### Computed Debye temperature, Young's modulus and density for crystals that contain phosphorus

Here you'll find 11 crystals that contain phosphorus. For each, the Debye temperature, Young's modulus and density were calculated with PET-OMat-S in UPET.

```
crystal              elastic Debye temperature (K)  Young's modulus (GPa)  density (g/cm³)
AlB5P2N4 (Cm)                                  758                  164.3              2.6
ScCo3P2 (P6/mmm)                               534                  225.9              6.3
AlGa2P2N (Imm2)                                504                  150.5              3.9
WP2O8 (Pnnm)                                   448                  111.0              4.0
Al2AsP (P3m1)                                  447                  108.5              3.0
Al2GaAsP2 (Cm)                                 432                  110.3              3.3
Ir2P (antifluorite)                            306                  213.7             15.8
AlGaIn4As3P3 (Cm)                              289                   78.7              4.7
Co2Cu2AsP (P4mm)                               262                   72.0              7.9
In4SbAsP2 (R3m)                                238                   63.2              5.0
Ag2As2PBr (Pmn2_1)                             143                   22.6              5.1
```

At 225.9 GPa, the Young's modulus of ScCo3P2 is the highest Young's modulus here. The lowest Young's modulus is that of Ag2As2PBr, at 22.6 GPa. There is a general tendency here: the Debye temperature is mostly higher where the Young's modulus is higher.

Ir2P and WP2O8 go against the trend. With 213.7 GPa against 111.0 GPa, Ir2P has the higher Young's modulus, yet its Debye temperature of 306 K is lower than the 448 K of WP2O8. On average, the Young's modulus is 75.9 GPa for the 6 crystals that contain arsenic and 173.1 GPa for the rest.